For 8 sheets that contain tungsten, the table gives the ionisation energy, electron affinity and minimum direct gap as PBE calculations in CP2K yield them. A prior relaxation with PBE+D3(BJ) supplies the crystal structures for these calculations.

```
crystal                   form  ionisation energy (eV)  electron affinity (eV)  minimum direct gap (eV)
WMoO4                 2 layers                   6.385                    5.41                      1.6
WO2                   4 layers                   6.444                    5.35                      1.6
WS3                   2 layers                   5.840                    4.76                      1.1
WMoS4                 3 layers                   5.238                    4.21                      1.6
WMoSe4                3 layers                   4.940                    3.93                      1.2
WS2      turned 180°, S over W                   5.121                    3.73                      1.9
WSe2                  4 layers                   4.735                    3.70                      1.6
WMoTe4            single layer                   4.755                    3.58                      1.2
```

A larger electron affinity usually goes with a higher ionisation energy, although the trend is not strict. One exception involves WMoO4 and WO2. Although WMoO4 has the larger electron affinity, with 5.41 eV against 5.35 eV, its ionisation energy of 6.385 eV is lower than that of WO2, 6.444 eV. WMoO4 has the largest electron affinity in the table, 5.41 eV, and WMoTe4 the smallest, 3.58 eV.